**Table of maximum atomic spin moment, maximum gap near the Fermi level and distance to the site's neighbours for germanium-doped crystals**

The following table gives maximum atomic spin moment, maximum gap near the Fermi level and distance to the site's neighbours for 9 germanium-doped crystals. The values were obtained with r2SCAN, as implemented in VASP 6.6.1.

\begin{tabular}{lrrrrr}
\hline
crystal & crystal structure & defect & max. spin moment of an atom (μB) & max. gap near the Fermi level (eV) & mean distance to neighbours (Å) \\
\hline
YPO4 & I4\_1/amd & Ge-doped, cell of 36 atoms & 0.1 & 6.2 & 1.739 \\
LiGaTe2 & I-42d & Ge-doped, cell of 40 atoms & 0.1 & 0.9 & 2.746 \\
Al2AsP & R3m & Ge-doped, cell of 28 atoms & 0.1 & 1.4 & 2.494 \\
Ga2CdSe4 & I-4 & Ge-doped, cell of 35 atoms & 0.2 & 1.3 & 2.546 \\
LaScAl2O6 & Imm2 & Ge-doped, cell of 40 atoms & 0.2 & 4.1 & 1.895 \\
Na3AsSe3 & R3c & Ge-doped, cell of 28 atoms & 0.2 & 0.8 & 2.385 \\
Na3Sb & P6\_3/mmc & Ge-doped, cell of 24 atoms & 0.2 & 0.5 & 3.251 \\
P & – & Ge-doped, sheet, cell of 32 atoms & 0.2 & 0.9 & 2.321 \\
BaHfN2 & P4/nmm & Ge-doped, cell of 32 atoms & 0.3 & 0.5 & 2.559 \\
\hline
\end{tabular}

In this set, Ge-doped YPO4 has the smallest distance to the site's neighbours, 1.739 Å, and Ge-doped Na3Sb the largest, 3.251 Å. In general, the distance to the site's neighbours is smaller where the maximum gap near the Fermi level is larger. Ge-doped Al2AsP and Ge-doped P run against this tendency. The maximum gap near the Fermi level is 1.4 eV for Ge-doped Al2AsP and 0.9 eV for Ge-doped P, but the distance to the site's neighbours of Ge-doped Al2AsP, 2.494 Å, is larger than that of Ge-doped P, 2.321 Å.